**Computed minimum direct gap and surface energy for films that contain oxygen**

Calculated minimum direct gap and surface energy (method PBEsol, code unnamed) are tabulated for 13 films that contain oxygen.

| crystal | crystal structure | film | minimum direct gap (eV) | surface energy (J/m²) |
|---|---|---|---|---|
| KAg2AsO4(100) | I-42m | 14.7 Å | 0.36 | 0.3 |
| RbSrCO3F(11-20) | P-6m2 | 7.9 Å | 3.62 | 0.5 |
| CaMoO4(101) | I4_1/a | 14.2 Å | 3.53 | 0.6 |
| Ag6TeO6(11-20) | R-3 | 10.3 Å | 0.47 | 0.7 |
| Li2O(010) | Pnma | 6.2 Å | 2.58 | 0.8 |
| Cu2O(111) | Pn-3m | 12.2 Å | 0.51 | 0.9 |
| ZrGeO4(010) | Cmmm | 16.7 Å | 0.99 | 1.2 |
| Lu2Si2O7(110) | C2/m | 5.3 Å | 3.57 | 1.2 |
| YTaO4(100) | P2_1 | 10.2 Å | 3.01 | 1.2 |
| GaBiO3(001) | Pcca | 14.9 Å | 1.90 | 1.3 |
| YGaO3(001) | C2/m | 12.0 Å | 1.85 | 1.6 |
| MgZnO2(11-20) | R-3m | 7.5 Å | 0.81 | 2.0 |
| MgO(110) | rock salt | 22.3 Å | 2.20 | 2.3 |

In this set, knowing the minimum direct gap gives no useful indication of the surface energy. In the table, KAg2AsO4(100) has the lowest surface energy, 0.3 J/m², and MgO(110) the highest, 2.3 J/m².